**Formation energy, density and volume per atom across crystals of three elements**

The table lists 10 crystals of three elements with their formation energy, density and volume per atom. I calculated all values with MACE-MPA-0+D3(BJ) in MACE.

| crystal | structure | formation energy (eV/atom) | density (g/cm³) | volume per atom (Å³) |
|---|---|---|---|---|
| TaNbO5 | P1 | −2.80 | 6.39 | 13.145 |
| Sb2Te2S | Cm | −0.14 | 6.13 | 28.751 |
| GeTeO4 | Cmmm | −1.38 | 6.07 | 12.043 |
| LaAlSe3 | R-3c | −1.38 | 5.77 | 23.186 |
| YNbO4 | P2_1 | −3.22 | 5.56 | 12.226 |
| Zn4Se3S | R3m | −0.72 | 5.01 | 21.973 |
| In4AsP3 | R3m | −0.18 | 4.90 | 26.589 |
| ZrSiO4 | Cmmm | −3.06 | 4.89 | 10.384 |
| MgZnO2 | Pmc2_1 | −2.22 | 4.22 | 11.959 |
| HfSi2O6 | C2 | −3.14 | 3.96 | 15.399 |

The volume per atom is largest for Sb2Te2S and smallest for ZrSiO4, at 28.751 Å³ and 10.384 Å³ respectively. I see a tendency for a higher formation energy to go with a larger volume per atom. It is not without exceptions. GeTeO4 and HfSi2O6 do not fit the tendency. With −1.38 eV/atom against −3.14 eV/atom, GeTeO4 has the higher formation energy, while its volume per atom of 12.043 Å³ is smaller than the 15.399 Å³ of HfSi2O6. I find another exception in ZrSiO4 and YNbO4: ZrSiO4 has the higher formation energy of the two (−3.06 eV/atom versus −3.22 eV/atom) and still shows a smaller volume per atom (10.384 Å³ versus 12.226 Å³). Averaged over the 6 crystals that contain oxygen, the volume per atom is 12.526 Å³, against 25.125 Å³ for the rest.